**Worked example with crystals of four elements: band gaps**

In this example, Quantum ESPRESSO and vdW-DF3-opt2 were used to calculate the band gaps for 16 crystals of four elements, and the results are collected in the table below. These calculations start from structures that had already been relaxed with HSE06. Only the mean atomic mass is not calculated here. It is simply derived from the formula of each crystal.

| crystal | mean atomic mass (u) | band gap (eV) |
|---|---|---|
| AlGaAg2S4 (P3m1) | 55.09 | 0.93 |
| Ba2ZrSnO6 (P4/mmm) | 58.06 | 2.37 |
| InCdAgSe3 (Cm) | 95.34 | 0.00 |
| Ba3Ti2SnO9 (P-3m1) | 51.36 | 2.63 |
| Ba3ZrTi2O9 (P-3m1) | 49.53 | 2.22 |
| NaLiTa2O6 (R3) | 48.78 | 3.50 |
| GaCdSbSe (R3m) | 95.72 | 0.00 |
| Ba2ZrHfO6 (P4/mmm) | 64.04 | 3.32 |
| ZnAl4As4Se (R3m) | 55.20 | 1.44 |
| Ba2ZrGeO6 (P4/mmm) | 53.45 | 1.75 |
| Mg2AlAgS4 (I-42m) | 38.96 | 2.29 |
| MgIn2SnAs4 (Aem2) | 84.04 | 0.00 |
| CdSiAsP (Cc) | 61.60 | 1.18 |
| ZnCu2SiTe4 (I-42m) | 91.37 | 0.25 |
| Zn4SiSn3P8 (C2) | 55.85 | 1.08 |
| Ba3HfTi2O9 (P-3m1) | 55.35 | 2.27 |

Of the crystals listed, 7 contain oxygen. Their mean band gap is 2.58 eV, while the others have a mean of 0.80 eV. As a general pattern, the band gap tends to be smaller where the mean atomic mass is higher. Some crystals may not follow it. Looking closely, Ba2ZrHfO6 and AlGaAg2S4 do not fit the pattern. The mean atomic mass is 64.04 u for Ba2ZrHfO6 and 55.09 u for AlGaAg2S4, while the band gap is 3.32 eV for Ba2ZrHfO6 and 0.93 eV for AlGaAg2S4, so the band gap of Ba2ZrHfO6 is larger.